**Tellurium-doped crystals that contain iodine compared by maximum gap near the Fermi level, substitution energy and distance to the site's neighbours**

The table below gives the maximum gap near the Fermi level, substitution energy and distance to the site's neighbours of 6 tellurium-doped crystals that contain iodine, calculated with PBEsol in VASP.

<table>
<tr><th>crystal</th><th>crystal structure</th><th>defect</th><th>max. gap near the Fermi level (eV)</th><th>substitution energy (eV)</th><th>mean distance to neighbours (Å)</th></tr>
<tr><td>RbKIBr</td><td>P4/mmm</td><td>Te-doped, cell of 32 atoms</td><td>3.0</td><td>2.9</td><td>3.50</td></tr>
<tr><td>KNaI2</td><td>R-3m</td><td>Te-doped, cell of 28 atoms</td><td>2.7</td><td>2.7</td><td>3.38</td></tr>
<tr><td>KI</td><td>CsCl type</td><td>Te-doped, cell of 32 atoms</td><td>2.7</td><td>2.6</td><td>3.65</td></tr>
<tr><td>MgIBr</td><td>–</td><td>Te-doped, sheet, cell of 36 atoms</td><td>2.9</td><td>2.4</td><td>2.87</td></tr>
<tr><td>AgI</td><td>wurtzite</td><td>Te-doped, cell of 36 atoms</td><td>1.1</td><td>1.3</td><td>2.66</td></tr>
<tr><td>CuI</td><td>zinc blende</td><td>Te-doped, cell of 32 atoms</td><td>1.2</td><td>0.7</td><td>2.47</td></tr>
</table>

On the whole, substitution energy and distance to the site's neighbours move in the same direction here. Crystals with a higher substitution energy mostly show a larger distance to the site's neighbours. Te-doped RbKIBr and Te-doped KI run against this: Te-doped RbKIBr has the higher substitution energy (2.9 eV against 2.6 eV), yet its distance to the site's neighbours is smaller (3.50 Å against 3.65 Å). The 3 crystals that contain potassium have a mean distance to the site's neighbours of 3.51 Å. For the others the mean is 2.67 Å. We consider only neutral defects, with energies given for exchange of atoms with the pure elements.